**Crystals that contain oxygen: effective hole mass, static permittivity and longitudinal speed of sound**

I run PBEsol calculations in VASP for 13 crystals that contain oxygen, and the table shows the resulting effective hole mass, static permittivity and longitudinal speed of sound.

\begin{tabular}{lrrrr}
\hline
crystal & structure & hole mass (mₑ) & static relative permittivity & longitudinal speed of sound (km/s) \\
\hline
ZnO & rock salt & 0.756 & 25.37 & 6.354 \\
K3NaSe2O6 & P-3 & 2.035 & 8.01 & 3.911 \\
SiGeSn2O8 & I-4m2 & 2.728 & 14.08 & 7.255 \\
La2MgSiO6 & R-3 & 1.758 & 24.72 & 6.295 \\
SrPtTeO6 & P312 & 2.722 & 9.12 & 5.028 \\
CaPbO2 & Pmma & 0.323 & 50.12 & 3.545 \\
AlGaIn2O6 & P-6m2 & 1.792 & 11.40 & 6.970 \\
PbAs2O6 & P-31m & 0.611 & 17.77 & 5.566 \\
ScNbPb2O6 & Amm2 & 0.571 & 48.26 & 4.718 \\
Na3LiAl4O8 & C2 & 2.486 & 6.78 & 7.105 \\
ScTaPb2O6 & Amm2 & 0.569 & 52.40 & 4.629 \\
HfO2 & Pca2\_1 & 1.892 & 21.36 & 6.029 \\
ScZnAlO4 & R3m & 1.062 & 22.85 & 7.069 \\
\hline
\end{tabular}

Of all the crystals here, ScTaPb2O6 comes out with the highest static permittivity (52.40), while Na3LiAl4O8 has the lowest (6.78). As a rule, though not a strict one, a crystal with a higher static permittivity has a smaller effective hole mass. Against this tendency, SiGeSn2O8 has a higher static permittivity than K3NaSe2O6 (14.08 against 8.01) and yet a larger effective hole mass (2.728 mₑ against 2.035 mₑ). Of the crystals in the table, 4 contain lead. Their mean static permittivity is 42.14, against 15.97 for the others.